**Crystals of space group P2_1/c: mean nearest-neighbour distance, density and band gap**

For 9 crystals of space group P2_1/c I ran PBE calculations in VASP. The table gives the resulting mean nearest-neighbour distance, density and band gap.

<table>
<tr><th>crystal</th><th>mean nearest-neighbour distance (Å)</th><th>density (g/cm³)</th><th>band gap (eV)</th></tr>
<tr><td>Al9Ir2</td><td>2.539</td><td>5.8</td><td>0.000</td></tr>
<tr><td>TaNO</td><td>2.036</td><td>10.7</td><td>1.924</td></tr>
<tr><td>TiNbO4</td><td>2.033</td><td>5.4</td><td>0.000</td></tr>
<tr><td>TiTaO4</td><td>2.016</td><td>7.7</td><td>0.000</td></tr>
<tr><td>NbInO4</td><td>2.015</td><td>6.4</td><td>2.346</td></tr>
<tr><td>TiWO4</td><td>1.990</td><td>7.3</td><td>0.000</td></tr>
<tr><td>NbAlO4</td><td>1.936</td><td>5.3</td><td>1.687</td></tr>
<tr><td>TiVO4</td><td>1.925</td><td>4.4</td><td>0.000</td></tr>
<tr><td>TiO2</td><td>1.915</td><td>4.4</td><td>2.341</td></tr>
</table>

- In the series TiVO4 4.4 g/cm³, TiNbO4 5.4 g/cm³, TiTaO4 7.7 g/cm³, one element steps down its group, and the density rises at each step.
- Where the density is higher, the mean nearest-neighbour distance is mostly larger as well.
- One exception: TiTaO4 has a higher density than Al9Ir2, 7.7 g/cm³ against 5.8 g/cm³, but its mean nearest-neighbour distance is smaller, 2.016 Å against 2.539 Å.